## Computed maximum gap near the Fermi level and defect formation energy of aluminium vacancies

Collected below are the maximum gap near the Fermi level and defect formation energy of 17 aluminium vacancies, obtained from LDA calculations carried out with VASP 6.6.1.

| crystal | crystal structure | defect | max. gap near the Fermi level (eV) | defect formation energy (eV) |
|---|---|---|---|---|
| InAlSb2 | P-4m2 | Al vacancy, cell of 31 atoms | 0.38 | 1.90 |
| Al3Ga3Sb5P | P3m1 | Al vacancy (site 1 of 3), cell of 35 atoms | 0.48 | 3.06 |
| Al6As5P | P3m1 | Al vacancy (site 1 of 6), cell of 35 atoms | 0.66 | 3.99 |
| AlGaCu2Se4 | I-4 | Al vacancy, cell of 39 atoms | 0.68 | 3.13 |
| GaAlAs2 | P-4m2 | Al vacancy, cell of 31 atoms | 0.78 | 3.96 |
| Al4AsP3 | Amm2 | Al vacancy (next to 4 P), −1.2% biaxial strain in the (001) plane, cell of 31 atoms | 0.84 | 5.14 |
| Al3In2As3P2 | R3m | Al vacancy (next to 1 As and 3 P), cell of 29 atoms | 0.91 | 4.52 |
| AlInS3 | P6_3/mmc | Al vacancy, cell of 29 atoms | 1.17 | 4.69 |
| Al2AsP | P3m1 | Al vacancy (next to 1 As and 3 P), cell of 31 atoms | 1.23 | 4.80 |
| AlAs | wurtzite | Al vacancy, cell of 47 atoms | 1.42 | 3.29 |
| Al4C3 | R-3m | Al vacancy (site 2 of 2), cell of 27 atoms | 1.75 | 4.69 |
| ScAlN2 | P-6m2 | Al vacancy, cell of 47 atoms | 2.15 | 6.82 |
| AlInO3 | R3c | Al vacancy, cell of 39 atoms | 2.63 | 13.20 |
| GaAl3N4 | P-43m | Al vacancy, cell of 31 atoms | 2.71 | 10.04 |
| AlGa2InO6 | R3 | Al vacancy, cell of 39 atoms | 2.76 | 12.87 |
| AlGaO3 | C2/m | Al vacancy, cell of 29 atoms | 3.35 | 13.16 |
| Mg2NbAlO6 | R3 | Al vacancy, cell of 39 atoms | 3.57 | 12.23 |

The maximum gap near the Fermi level ranges from 0.38 eV for the Al vacancy in InAlSb2 to 3.57 eV for the Al vacancy in Mg2NbAlO6. A larger maximum gap near the Fermi level generally goes along with a higher defect formation energy in this table. A comparison of the Al vacancy in AlAs with the Al vacancy in Al4AsP3 runs the other way. With 1.42 eV against 0.84 eV, the maximum gap near the Fermi level of the Al vacancy in AlAs is larger, while its defect formation energy, 3.29 eV against 5.14 eV, is lower. Splitting the table, one finds a mean maximum gap near the Fermi level of 3.08 eV among the 4 crystals that contain oxygen and of 1.17 eV among the others.